The bulk modulus, density of states near the Fermi level and lattice parameter a of 7 crystals with the zinc-blende structure follow. They were calculated with VASP 6.6.1, using LDA. Unlike the other columns, the mean atomic mass follows from the formula.

| crystal | bulk modulus (GPa) | DOS within 0.2 eV of the Fermi level (states/eV per atom) | a (Å) | mean atomic mass (u) |
|---|---|---|---|---|
| WC | 288 | 0.48 | 4.647 | 98 |
| GePb | 45 | 0.17 | 6.260 | 140 |
| NiO | 189 | 1.10 | 4.331 | 37 |
| CuO | 178 | 1.09 | 4.402 | 40 |
| TaC | 247 | 0.37 | 4.772 | 96 |
| GaBi | 46 | 0.10 | 6.268 | 139 |
| NbN | 256 | 0.66 | 4.697 | 53 |

The density of states near the Fermi level ranges from 0.10 states/eV per atom for GaBi to 1.10 states/eV per atom for NiO. The lattice parameter a and the density of states near the Fermi level tend to move in opposite directions. A larger lattice parameter a usually comes with a lower density of states near the Fermi level. Compare NbN and WC. The lattice parameter a of NbN is larger: 4.697 Å against 4.647 Å. But its density of states near the Fermi level is higher: 0.66 states/eV per atom against 0.48 states/eV per atom.